Table: transverse speed of sound, elastic constant C11 and mean nearest-neighbour distance for crystals of space group P6/mmm

We look at 19 crystals of space group P6/mmm in this table. The columns hold the transverse speed of sound, elastic constant C11 and mean nearest-neighbour distance. Every value was calculated with UPET using PET-OMat-S.

| crystal | transverse speed of sound (km/s) | C11 (GPa) | mean nearest-neighbour distance (Å) |
|---|---|---|---|
| TaFe6Si6 | 3.5 | 278.98 | 2.3953 |
| LaCu3Pt2 | 2.0 | 179.39 | 2.6963 |
| ScPt5 | 2.1 | 265.99 | 2.7217 |
| WO3 | 4.2 | 362.22 | 1.9308 |
| LaYRh6Sn4 | 2.6 | 186.70 | 2.7725 |
| LaOs3Sn2 | 2.1 | 199.99 | 2.8161 |
| YRu3Pb2 | 2.0 | 159.37 | 2.8329 |
| CoSn | 2.7 | 190.39 | 2.6177 |
| ScNi3B2 | 4.1 | 335.41 | 2.2015 |
| WB2 | 3.0 | 520.61 | 1.9793 |
| LaTiGa4 | 2.4 | 115.06 | 2.7226 |
| YAl3Ag2 | 2.6 | 126.73 | 2.7337 |
| YPt4B | 2.1 | 289.07 | 2.4484 |
| YIn2Ru3 | 2.1 | 152.41 | 2.7999 |
| ZnCo | 2.7 | 207.08 | 2.4732 |
| VB2 | 6.7 | 659.25 | 1.9201 |
| HfMn6Ge2Sn4 | 2.9 | 212.61 | 2.6213 |
| Al2Mo | 3.6 | 255.91 | 2.5999 |
| Ce2Pt3Ru3B4 | 2.6 | 295.64 | 2.2922 |

A rough rule holds in this set. A higher elastic constant C11 tends to come with a smaller mean nearest-neighbour distance. Treat it as a tendency only. The trend does not hold for every pair. Compare LaOs3Sn2 with LaTiGa4. The elastic constant C11 of LaOs3Sn2 is 199.99 GPa, that of LaTiGa4 is 115.06 GPa. But the mean nearest-neighbour distance of LaOs3Sn2 is larger, at 2.8161 Å against 2.7226 Å. For YRu3Pb2 the mean nearest-neighbour distance is 2.8329 Å. No crystal in the table goes above that. For VB2 it is 1.9201 Å, and none goes below.